Results for crystals of two elements: band gap, reflectance at 589 nm and extinction coefficient at 193 nm

Calculations with TASK in VASP were carried out for 7 crystals of two elements, and the resulting band gap, reflectance at 589 nm and extinction coefficient at 193 nm are collected below. All calculations were performed on structures relaxed with r2SCAN. Mean atomic masses were determined from the formulae and are not outputs of the calculations.

| crystal | structure | band gap (eV) | reflectance at 589 nm (%) | mean atomic mass (u) | extinction coefficient at 193 nm |
|---|---|---|---|---|---|
| W2Si | P-31m | 0.00 | 48 | 131.9 | 2.59 |
| VAg8 | I4/mmm | 0.00 | 76 | 101.5 | 1.52 |
| WO2 | Pbca | 0.00 | 29 | 71.9 | 1.16 |
| VPt8 | I4/mmm | 0.00 | 76 | 179.1 | 1.67 |
| In2S3 | Cc | 3.02 | 16 | 65.2 | 1.32 |
| TiO2 | Pbca | 3.16 | 19 | 26.6 | 1.08 |
| Ga2S3 | Cc | 3.24 | 16 | 47.1 | 1.32 |

A higher mean atomic mass mostly goes with a higher extinction coefficient at 193 nm. The tendency does not hold for WO2 compared with Ga2S3. With mean atomic mass values of 71.9 u and 47.1 u, their extinction coefficients at 193 nm are 1.16 and 1.32, so the extinction coefficient at 193 nm of WO2 is lower.